### Debye temperature, Young's modulus and longitudinal speed of sound of crystals that contain arsenic

Here are 9 crystals that contain arsenic, each with its Debye temperature, Young's modulus and longitudinal speed of sound. The numbers come from calculations with GFN1-xTB, run in tblite 0.8.0.

| crystal | elastic Debye temperature (K) | Young's modulus (GPa) | longitudinal speed of sound (km/s) |
|---|---|---|---|
| B4SbAsP2 (Cm) | 689 | 277 | 8.0 |
| GaInAs2 (P-4m2) | 212 | 51 | 3.9 |
| Ga3BAs4 (P-43m) | 301 | 83 | 4.7 |
| Al5As3P2 (Imm2) | 377 | 84 | 5.9 |
| Al4Ga3InAs2P6 (Cm) | 359 | 85 | 5.6 |
| Ga4InAs2P3 (P1) | 316 | 86 | 5.0 |
| Al8As5P3 (P2) | 374 | 84 | 5.8 |
| Al3GaAs3P (R3m) | 338 | 80 | 5.3 |
| In4AsN3 (P-43m) | 200 | 44 | 3.8 |

The Young's modulus and the Debye temperature mostly move together. A higher Young's modulus usually comes with a higher Debye temperature. Ga4InAs2P3 and Al5As3P2 go against this tendency. Ga4InAs2P3 has the higher Young's modulus, 86 GPa against 84 GPa. Yet its Debye temperature is lower, 316 K against 377 K.